For 10 crystals that contain tantalum, I calculated the volume per atom, density and density of states near the Fermi level with PBE in VASP 6.6.1, and the results are in the table below.

| crystal | structure | volume per atom (Å³) | density (g/cm³) | DOS within 0.2 eV of the Fermi level (states/eV per atom) |
|---|---|---|---|---|
| TaVO4 | Cmmm | 11.287 | 7.255 | 0.509 |
| Ba2TiTaO6 | Fm-3m | 13.558 | 7.342 | 0.239 |
| TaCrAlC | P6_3mc | 12.891 | 8.757 | 0.574 |
| TaNb3N4 | Cmmm | 10.796 | 9.915 | 0.465 |
| Ta2Se | P4/nmm | 20.312 | 12.014 | 0.641 |
| TaInCoRu | P4mm | 15.736 | 12.023 | 0.724 |
| Ta4NbVC4 | C2/m | 12.494 | 12.170 | 0.375 |
| Ta2SiPb | Pmn2_1 | 19.899 | 12.459 | 0.529 |
| TaN | P6_3/mmc | 10.945 | 14.789 | 0.225 |
| TiTa2W2 | Cm | 17.006 | 15.182 | 1.103 |

Where the volume per atom is larger, the density of states near the Fermi level tends to be higher too. Against this, Ba2TiTaO6 has a larger volume per atom than TaVO4 (13.558 Å³ against 11.287 Å³), while its density of states near the Fermi level is lower: 0.239 states/eV per atom against 0.509 states/eV per atom. Ta2Se has the largest volume per atom in the table, at 20.312 Å³, and TaNb3N4 the smallest, at 10.796 Å³. Whether all of these crystals can be made is not something these calculations tell us. Some are known only on paper.